For 7 films that contain palladium we calculated density of states near the Fermi level and work function with optB88-vdW, using CP2K 2026.2, and collected the results in the table. The crystal structures had been relaxed with r2SCAN before these calculations.

```
crystal          crystal structure    film  DOS within 0.2 eV of the Fermi level (states/eV per atom)  work function (eV)
PdAs2(001)                    Pa-3  12.0 Å                                                        0.3               5.099
Sr2AlPd2(100)                 Fdd2  10.2 Å                                                        0.7               2.997
SrPd2BiP(110)                 I4mm   6.6 Å                                                        0.4               3.692
TiPdGe(10-10)                P-62m  18.9 Å                                                        0.5               4.464
Pd6Si2Ge(10-10)              P-62m  11.3 Å                                                        0.3               4.748
AlPd(110)                    P2_13  13.7 Å                                                        0.4               4.580
SrPd2Ge2(100)               I4/mmm   4.4 Å                                                        0.7               3.780
```

Crystals with a larger work function mostly have a lower density of states near the Fermi level. TiPdGe(10-10) and SrPd2BiP(110) go against this. The work function is 4.464 eV for TiPdGe(10-10) and 3.692 eV for SrPd2BiP(110), while the density of states near the Fermi level is 0.5 states/eV per atom for TiPdGe(10-10) and 0.4 states/eV per atom for SrPd2BiP(110), so TiPdGe(10-10) has the higher density of states near the Fermi level despite its larger work function. The work function ranges from 2.997 eV for Sr2AlPd2(100) up to 5.099 eV for PdAs2(001). Averaged over the 3 crystals that contain strontium, the work function is 3.490 eV, against 4.723 eV for the rest.